Films that contain barium and their calculated surface energy, electron affinity and band gap

The table below lists the surface energy, electron affinity and band gap of 7 films that contain barium, which we calculate with PBE in VASP.

```
crystal,crystal structure,film,surface energy (J/m²),electron affinity (eV),band gap (eV)
BaI2(001),Pnma,10.8 Å,0.049,2.5,4.109
BaPbSeS(11-20),R3m,4.5 Å,0.281,1.9,2.415
BaS2(010),C2/c,4.8 Å,0.383,3.3,1.916
BaZrS3(001),Pnma,7.0 Å,0.424,4.2,1.698
BaCd2As2(10-11),P-3m1,3.5 Å,0.388,3.0,0.920
BaGa2As2(010),P2_1/c,15.2 Å,0.734,3.6,0.528
Ba6SiGeI4(010),Fdd2,10.7 Å,0.245,2.2,0.404
```

The electron affinity is largest for BaZrS3(001), at 4.2 eV, and smallest for BaPbSeS(11-20), at 1.9 eV. On the whole, the surface energy rises with the electron affinity, with some exceptions. Compared with BaPbSeS(11-20), BaI2(001) has a larger electron affinity, 2.5 eV against 1.9 eV, but a surface energy that is lower, 0.049 J/m² against 0.281 J/m².